Crystals that contain magnesium: band gap, formation energy and volume per atom

The following 14 crystals that contain magnesium are listed with their band gap, formation energy and volume per atom, as calculated with SCAN in the program GPAW 26.7.0.

```json
[
  {"crystal": "BaMg2As2", "structure": "P-3m1", "band gap (eV)": 1.383, "formation energy (eV/atom)": -1.0991, "volume per atom (Å³)": 27.1},
  {"crystal": "SrMg2As2", "structure": "P-3m1", "band gap (eV)": 1.724, "formation energy (eV/atom)": -1.1153, "volume per atom (Å³)": 25.0},
  {"crystal": "MgPb2SeS2", "structure": "I4/mmm", "band gap (eV)": 1.306, "formation energy (eV/atom)": -0.8741, "volume per atom (Å³)": 24.7},
  {"crystal": "MgSn2SeS2", "structure": "I4/mmm", "band gap (eV)": 0.699, "formation energy (eV/atom)": -0.7378, "volume per atom (Å³)": 23.7},
  {"crystal": "CaMg2As2", "structure": "P-3m1", "band gap (eV)": 1.661, "formation energy (eV/atom)": -1.0889, "volume per atom (Å³)": 23.3},
  {"crystal": "Mg2CdAs2", "structure": "P-3m1", "band gap (eV)": 0.594, "formation energy (eV/atom)": -0.4570, "volume per atom (Å³)": 21.9},
  {"crystal": "LiMgSn", "structure": "half-Heusler", "band gap (eV)": 0.000, "formation energy (eV/atom)": -0.1239, "volume per atom (Å³)": 21.6},
  {"crystal": "Mg2Pt", "structure": "antifluorite", "band gap (eV)": 0.000, "formation energy (eV/atom)": -0.8026, "volume per atom (Å³)": 19.8},
  {"crystal": "MgAl", "structure": "CsCl type", "band gap (eV)": 0.000, "formation energy (eV/atom)": 0.0711, "volume per atom (Å³)": 19.4},
  {"crystal": "MgAl", "structure": "R-3m", "band gap (eV)": 0.000, "formation energy (eV/atom)": 0.0230, "volume per atom (Å³)": 19.3},
  {"crystal": "MgAl", "structure": "WC type", "band gap (eV)": 0.000, "formation energy (eV/atom)": 0.0401, "volume per atom (Å³)": 19.2},
  {"crystal": "MgZrTlIr", "structure": "F-43m", "band gap (eV)": 0.857, "formation energy (eV/atom)": -0.4192, "volume per atom (Å³)": 17.8},
  {"crystal": "MgZrInIr", "structure": "F-43m", "band gap (eV)": 0.868, "formation energy (eV/atom)": -0.6677, "volume per atom (Å³)": 17.6},
  {"crystal": "MgRh", "structure": "CsCl type", "band gap (eV)": 0.000, "formation energy (eV/atom)": -0.5359, "volume per atom (Å³)": 14.6}
]
```

There is a tendency for the band gap to be smaller where the formation energy is higher. One counterexample is MgZrTlIr, whose formation energy of −0.4192 eV/atom is higher than that of Mg2Pt (−0.8026 eV/atom), although its band gap, 0.857 eV, is larger than the 0.000 eV of Mg2Pt. On average, the band gap is 1.341 eV for the 4 crystals that contain arsenic and 0.373 eV for the rest. Going down a group of the periodic table does not change the band gap in a single direction here: CaMg2As2 1.661 eV, SrMg2As2 1.724 eV, BaMg2As2 1.383 eV.